This section reports the minimum direct gap, ionisation energy and surface energy of 10 films that contain gallium. The values were computed at the PBE level using GPAW.

| crystal | crystal structure | film | minimum direct gap (eV) | ionisation energy (eV) | surface energy (J/m²) |
|---|---|---|---|---|---|
| LiGaS2(110) | I-42d | 10.0 Å | 2.73 | 6.32 | 0.49 |
| AlGaS3(001) | C2/m | 20.6 Å | 1.55 | 6.51 | 0.56 |
| Ga3SbAs2(11-20) | P3m1 | 8.4 Å | 0.97 | 4.81 | 0.46 |
| Ga3AlAs4(11-20) | P3m1 | 6.1 Å | 0.93 | 5.35 | 0.56 |
| Ga2InAs3(100) | I-4m2 | 8.3 Å | 0.89 | 4.88 | 0.51 |
| GaIn2SbAs2(100) | Imm2 | 8.8 Å | 0.87 | 4.85 | 0.44 |
| AlGaInAs3(11-20) | P3m1 | 6.3 Å | 0.69 | 5.12 | 0.57 |
| Al4GaAs2P3(100) | Imm2 | 5.9 Å | 0.59 | 5.33 | 0.87 |
| AlGaSbP(11-20) | R3m | 6.2 Å | 0.27 | 4.92 | 0.58 |
| VGaC2(10-10) | P6_3mc | 11.4 Å | 0.22 | 3.86 | 1.62 |

The surface energy ranges from 0.44 J/m² for GaIn2SbAs2(100) to 1.62 J/m² for VGaC2(10-10). A larger minimum direct gap usually goes together with a lower surface energy in this table. The tendency does not hold for AlGaS3(001) and GaIn2SbAs2(100): AlGaS3(001) has the larger minimum direct gap, 1.55 eV against 0.87 eV, but a higher surface energy, 0.56 J/m² against 0.44 J/m².